Table of crystals that contain cobalt with computed density, formation energy and mean nearest-neighbour distance

For 8 crystals that contain cobalt, we calculated density, formation energy and mean nearest-neighbour distance with MACE-MPA-0 as implemented in MACE, and the results are collected below. The mean atomic mass in the table is not a calculated result: it follows directly from the chemical formula.

| crystal | structure | density (g/cm³) | mean atomic mass (u) | formation energy (eV/atom) | mean nearest-neighbour distance (Å) |
|---|---|---|---|---|---|
| Al4CoNi3 | R3 | 5.831 | 43 | −0.592 | 2.408 |
| Al3CoNi2 | P-3m1 | 5.990 | 43 | −0.628 | 2.482 |
| Mn2Co2N | Cmmm | 7.625 | 48 | −0.129 | 1.887 |
| CoMoSi2 | P4/mmm | 7.211 | 53 | −0.263 | 2.473 |
| Fe4Co | R-3m | 7.953 | 56 | −0.018 | 2.474 |
| TiAl2Co2W | Imm2 | 8.386 | 67 | −0.329 | 2.496 |
| CoRh | C2/m | 10.534 | 81 | 0.047 | 2.566 |
| Nb2Co3Ru3 | P-4m2 | 10.116 | 83 | −0.131 | 2.655 |

- The highest density in the table belongs to CoRh (10.534 g/cm³), the lowest to Al4CoNi3 (5.831 g/cm³).
- If you compare crystals two at a time, the one with the higher mean atomic mass mostly also has the higher density.
- Look at CoMoSi2 and Mn2Co2N to see that the rule is not strict: CoMoSi2 has a higher mean atomic mass (53 u against 48 u), but a lower density (7.211 g/cm³ against 7.625 g/cm³).
- CoMoSi2 has heavier atoms than Mn2Co2N, yet it is less dense. That is because its atoms take up more room: 12.15 Å³ per atom compared with 10.53 Å³.
- Taking the 3 crystals that contain aluminium on their own gives a mean density of 6.736 g/cm³, against 8.688 g/cm³ for the others.